We start from a table of 19 crystals that contain aluminium. The columns give the estimated Vickers hardness and basal-plane thermal expansion coefficient at 300 K, which were obtained from PBEsol calculations run in VASP.

```
crystal,structure,estimated Vickers hardness (GPa),basal-plane thermal expansion coefficient at 300 K (×10⁻⁶/K)
AlInP2,P3m1,5.6,3.3
GaAlN2,R3m,16.9,3.5
Al4SbAs3,P3m1,5.2,3.7
Al2SbP,P3m1,5.1,3.7
AlIn3P4,P3m1,5.1,3.8
AlBN2,P-4m2,26.9,3.9
AlB2N3,P3m1,28.7,3.9
Al2GaAs2P,P3m1,6.5,3.9
AlBSbP,P3m1,8.8,4.0
AlGa2P3,P3m1,7.6,4.0
AlIn2As3,P3m1,4.6,4.3
Al2GaSb3,P3m1,4.5,4.3
AlBSb2,R3m,5.9,4.4
Al2InP2N,P3m1,6.8,4.4
InAlN2,R3m,11.3,4.4
AlGa2As3,P3m1,6.3,5.1
AlGa2Sb3,P3m1,4.6,5.2
Al2BAs3,P3m1,7.1,5.8
Al3BAs4,R3m,6.6,6.3
```

The basal-plane thermal expansion coefficient at 300 K ranges from 3.3 ×10⁻⁶/K for AlInP2 up to 6.3 ×10⁻⁶/K for Al3BAs4. In this set of crystals, knowing the basal-plane thermal expansion coefficient at 300 K tells us little about the estimated Vickers hardness.